For 15 crystals that contain cobalt, the density, net spin moment per atom and mean nearest-neighbour distance were computed with PBE, using VASP. The results are given in the table.

```
crystal	density (g/cm³)	net moment per atom (μB)	mean nearest-neighbour distance (Å)
Cd3CoAgAu3 (P4mm)	12.520	0.177	2.8771
Nb2CoRu (P4/mmm)	9.407	0.000	2.6871
CoRh (NiAs type)	10.453	1.261	2.6023
ZnAl3Co12 (P4/mmm)	7.742	1.012	2.5253
CoNi2Cu4Ir (Pc)	10.776	0.377	2.5217
Fe2CoNi (Cmmm)	8.405	1.843	2.5117
FeCo3Ni3Ru (Pmm2)	9.265	1.280	2.5046
HfCoSi (half-Heusler)	9.119	0.270	2.5041
Fe3Co2Ni (P4/mmm)	8.276	2.088	2.4574
Co3Bi2S2 (C2/m)	8.480	0.140	2.3115
CdCo3O4 (P3m1)	5.665	1.123	1.9841
Y2MnCoO6 (P-6m2)	5.163	0.568	1.9812
MgCoO2 (Pmn2_1)	3.974	0.750	1.9804
MgCo3O4 (Cm)	4.618	1.125	1.9690
CdCoC2S6 (R-3)	3.709	0.097	1.8768
```

For this set of crystals, the density does not follow the net spin moment per atom in any obvious way. The 3 crystals that contain iron have a mean net spin moment per atom of 1.737 μB, compared with 0.575 μB for the others.